Films with (001) faces that contain iridium: density of states near the Fermi level and work function

The following table contains calculated values of the density of states near the Fermi level and work function for 6 films with (001) faces that contain iridium. The calculations were carried out in CP2K 2026.2 with PBE. Relaxation of the crystal structures had been carried out with PBEsol in advance.

```
crystal          crystal structure    film  DOS within 0.2 eV of the Fermi level (states/eV per atom)  work function (eV)
NiPd2IrGe2(001)              P-4m2  12.7 Å                                                      0.475                4.60
Pd3Ir2(001)                   Immm  20.3 Å                                                      1.427                4.72
IrO2(001)                   rutile   4.7 Å                                                      1.036                4.73
Mn2PtIr(001)                  C2/m   4.3 Å                                                      1.059                4.74
IrSi(001)                     Pnma   6.3 Å                                                      0.448                4.95
Ir(001)                        fcc  15.3 Å                                                      1.041                5.57
```

In this set, the density of states near the Fermi level is highest for Pd3Ir2(001) and lowest for IrSi(001), with values of 1.427 states/eV per atom and 0.448 states/eV per atom. Within this table, the work function gives no clear indication of the density of states near the Fermi level.